## Band gap, formation energy, shear modulus and longitudinal speed of sound in crystals that contain tellurium

Below are 19 crystals that contain tellurium. For each, the band gap, formation energy, shear modulus and longitudinal speed of sound are given. The values come from r2SCAN calculations in VASP 6.6.1.

```
crystal,band gap (eV),formation energy (eV/atom),shear modulus (GPa),longitudinal speed of sound (km/s)
Ge2TeS (P4/mmm),0.000,0.027,44.59,4.658
Ag2Te (I4/mmm),0.000,-0.051,2.00,2.747
Ag2Te (Cmce),0.000,-0.054,12.27,3.092
Ag2Te (P2_1/c),0.000,-0.095,15.69,3.098
GeSnTe2 (P4/mmm),0.000,-0.098,35.24,3.875
SnTe2 (Fd-3m),0.000,-0.125,11.05,2.521
GaHgSbTe (R3m),0.000,-0.206,22.32,3.333
AgInTe2 (R-3m),0.000,-0.262,20.14,3.366
In3AuSb2Te2 (P-4m2),0.000,-0.266,18.51,3.335
In3AgP2Te2 (P-4m2),0.297,-0.346,20.95,3.872
CdTe (rock salt),0.000,-0.394,22.44,3.446
AlCdAgHgTe4 (I-4),0.916,-0.407,15.60,3.264
CdTe (P3_121),0.585,-0.466,18.18,3.319
Pb4TeSe3 (Cmmm),0.537,-0.626,28.38,3.284
Cd2TeS (Pmn2_1),0.812,-0.654,15.62,3.613
Mg2AlCuTe4 (I-42m),1.949,-0.720,18.16,3.958
ThSbTe (P4/nmm),0.000,-1.222,35.87,3.706
WTeO6 (P4/mmm),1.184,-1.572,142.71,8.242
Hf2TeN2 (P-3m1),0.000,-1.704,78.66,4.960
```

The shear modulus ranges from 2.00 GPa for Ag2Te (I4/mmm) to 142.71 GPa for WTeO6. In most cases a higher longitudinal speed of sound goes with a higher shear modulus. This is a tendency, not a law. Not every pair fits. For Mg2AlCuTe4 the longitudinal speed of sound is 3.958 km/s and the shear modulus is 18.16 GPa. For Pb4TeSe3 they are 3.284 km/s and 28.38 GPa. The shear modulus of Mg2AlCuTe4 is lower, although its longitudinal speed of sound is higher.